This brief covers 14 iron-doped crystals. The maximum atomic spin moment, substitution energy and gap between filled and empty levels in the table come from my PBE calculations in GPAW.

```
crystal	crystal structure	defect	max. spin moment of an atom (μB)	substitution energy (eV)	gap between filled and empty levels (eV)
GaF3	R-3c	Fe-doped, cell of 32 atoms	4.16	1.782	1.92
MnSe	R-3m	Fe-doped, cell of 28 atoms	4.05	0.938	0.00
MnS	R-3m	Fe-doped, cell of 28 atoms	4.03	0.934	0.00
GaS	–	Fe-doped, sheet, cell of 36 atoms	3.36	1.915	0.08
Ba2SrTi3O9	P3m1	Fe-doped, cell of 30 atoms	3.17	6.537	0.00
Li2ZnSnSe4	I-4	Fe-doped, cell of 32 atoms	3.15	1.286	0.34
BaTiO3	Amm2	Fe-doped, +0.5% biaxial strain in the (001) plane, cell of 30 atoms	3.06	6.309	0.76
GeSnSe4	I-4	Fe-doped, cell of 30 atoms	2.80	1.300	0.26
MnSiO4	Cmmm	Fe-doped, cell of 36 atoms	2.58	1.585	0.25
MnO2	P4_2nm	Fe-doped, cell of 36 atoms	2.53	1.457	0.22
SiGe	P-6m2	Fe-doped, cell of 36 atoms	1.95	2.027	0.00
Sn2SeS3	Ima2	Fe-doped, cell of 24 atoms	1.69	0.673	0.00
Si3GeO8	Immm	Fe-doped, cell of 36 atoms	1.58	4.373	0.57
BP	wurtzite	Fe-doped, cell of 36 atoms	0.65	2.759	0.00
```

I find no clear link between the gap between filled and empty levels and the substitution energy for these crystals.